Crystals that contain tin: band gaps

The data cover 8 crystals that contain tin. Their band gaps were computed in the unnamed code at the r2SCAN level. Atomic positions and cells were relaxed beforehand with LDA. No calculation was needed for the mean atomic mass. The formula determines it. Not every crystal listed here is known to be synthesizable. Some exist only as calculated structures.

| crystal | mean atomic mass (u) | band gap (eV) |
|---|---|---|
| SrTiSnPbO6 (Pmm2) | 55.74 | 3.22 |
| HfSi2GeSn2N8 (Pm) | 46.91 | 2.08 |
| SrCaTi4Sn2O12 (I4/mmm) | 37.43 | 1.54 |
| GeSn5N8 (I-4) | 55.59 | 0.89 |
| Cu2SnS3 (Cc) | 57.00 | 0.00 |
| Ge2Sn2Pb3C3 (R3m) | 104.03 | 0.00 |
| Si3Sn2Pb2C3 (R3m) | 77.21 | 0.00 |
| SiSn2C (R3m) | 69.38 | 0.00 |

The mean atomic mass is almost equal for SrTiSnPbO6 (55.74 u) and GeSn5N8 (55.59 u). The band gap is 3.22 eV for SrTiSnPbO6 and 0.89 eV for GeSn5N8. The mean atomic mass and the band gap tend to move in opposite directions. Where the mean atomic mass is higher, the band gap is mostly smaller. SrTiSnPbO6 and SrCaTi4Sn2O12 go against this tendency. SrTiSnPbO6 has the higher mean atomic mass of the two (55.74 u against 37.43 u). Yet its band gap is larger (3.22 eV against 1.54 eV). The 3 crystals that contain carbon have a mean band gap of 0.00 eV. The other crystals have a mean of 1.55 eV.